# Crystals of three elements: density and volume per atom

The table lists the density and volume per atom of 11 crystals of three elements, calculated with MACE-MPA-0 in MACE. The mean atomic mass comes from the formula alone, not from the calculations.

| crystal | structure | density (g/cm³) | mean atomic mass (u) | volume per atom (Å³) |
|---|---|---|---|---|
| TiSiC2 | P3m1 | 3.5 | 24.99 | 11.90 |
| Si8GeSn3 | P31m | 3.7 | 54.45 | 24.23 |
| CuBiO2 | Pnma | 8.4 | 76.13 | 15.03 |
| ScTaO4 | Cmc2_1 | 6.2 | 48.32 | 13.03 |
| RuMo2Si6 | P-3m1 | 5.7 | 51.28 | 14.87 |
| Ta5W3C8 | R-3m | 14.8 | 97.02 | 10.91 |
| Au2PdPt | P2/m | 17.4 | 173.86 | 16.64 |
| MnSO4 | Cmcm | 3.2 | 25.17 | 12.92 |
| Zn3CdS4 | P3m1 | 4.2 | 54.60 | 21.63 |
| Al3InN4 | P3m1 | 4.4 | 31.47 | 11.87 |
| Cd4S3O | Pm-3m | 6.1 | 70.23 | 19.00 |

The highest density belongs to Au2PdPt (17.4 g/cm³), the lowest density to MnSO4 (3.2 g/cm³). The mean atomic mass and the density tend to rise together. Compare Zn3CdS4 with ScTaO4: the mean atomic mass is 54.60 u and 48.32 u, so Zn3CdS4 has the higher mean atomic mass. The density of Zn3CdS4 (4.2 g/cm³) is nevertheless lower than that of ScTaO4 (6.2 g/cm³). Density equals mean atomic mass over volume per atom. For Zn3CdS4 the mean atomic mass is larger than for ScTaO4, but the volume per atom is also larger, 21.63 Å³ against 13.03 Å³, and by a greater factor. Hence Zn3CdS4 is the less dense crystal. Si8GeSn3 and Al3InN4 deviate too: the higher mean atomic mass belongs to Si8GeSn3 (54.45 u, against 31.47 u for Al3InN4), but so does the lower density (3.7 g/cm³, against 4.4 g/cm³). The lower density of Si8GeSn3 comes from the room its atoms occupy (24.23 Å³ per atom, against 11.87 Å³ for Al3InN4). Its mean atomic mass is higher, but density is mean atomic mass divided by volume per atom, and here the volume ratio is the greater.